### Results for crystals of three elements: Young's modulus and minimum optical phonon frequency

The table below lists the Young's modulus and minimum optical phonon frequency of 14 crystals of three elements, all of which I calculated with PET-OMat-S in UPET.

```
crystal	Young's modulus (GPa)	min. optical phonon at Γ (cm⁻¹)
MnNi3Pt2 (P4/mmm)	198	67.6
TaW2Mo (F-43m)	279	165.5
CdFe3Sn (R3m)	88	67.2
Fe3Ni8Pt (Pmmm)	236	93.7
HfTaSi2 (Pmmm)	167	-72.4
TaSbS8 (P422)	73	42.5
VRu4Ge (P-6)	172	43.9
Co2Pd5Pt (P4/mmm)	175	97.5
Al2Ni3Pt3 (Pmmm)	213	77.6
Al4GaAs5 (R3m)	99	47.1
TaNbC2 (Cm)	429	83.3
TiNiSi (half-Heusler)	223	292.8
Mn2NiSn (Ama2)	155	113.7
VAlFe2 (Heusler)	333	236.8
```

Of all the crystals in the table, TiNiSi has the highest minimum optical phonon frequency (292.8 cm⁻¹) and HfTaSi2 the lowest (-72.4 cm⁻¹). There is a rough trend in the table. The crystals with a higher minimum optical phonon frequency usually also have a higher Young's modulus. For TiNiSi and TaNbC2, the relation is reversed. The minimum optical phonon frequency of TiNiSi is higher (292.8 cm⁻¹ against 83.3 cm⁻¹), but its Young's modulus is lower (223 GPa against 429 GPa).

I have listed imaginary phonon frequencies as negative numbers in the table. Wherever one appears, the structure is not stable in this form.